For 9 crystals that contain indium, the table gives the minimum optical phonon frequency and density of states near the Fermi level, as calculated with PW91 in SIESTA 5.4.2.

| crystal | structure | min. optical phonon at Γ (cm⁻¹) | DOS within 0.2 eV of the Fermi level (states/eV per atom) |
|---|---|---|---|
| Sr3In | Fm-3m | 58.0 | 0.707 |
| In2AsP | R-3m | 84.4 | 0.578 |
| Li2InNi | F-43m | 155.0 | 0.483 |
| AlInBi2 | Amm2 | 24.2 | 0.385 |
| Li2InPd | F-43m | 129.1 | 0.380 |
| TaInO2 | P-6m2 | 36.0 | 0.345 |
| GaInAsN | R3m | 49.4 | 0.280 |
| InAuP2 | P-4m2 | 66.2 | 0.228 |
| InH2F | P4/mmm | 63.0 | 0.072 |

Of all entries, Sr3In has the highest density of states near the Fermi level and InH2F the lowest: 0.707 states/eV per atom and 0.072 states/eV per atom. Sorting by density of states near the Fermi level gives no clear order in the minimum optical phonon frequency. AlInBi2 and Li2InPd have nearly the same density of states near the Fermi level (0.385 states/eV per atom and 0.380 states/eV per atom) but clearly different minimum optical phonon frequencies: 24.2 cm⁻¹ and 129.1 cm⁻¹.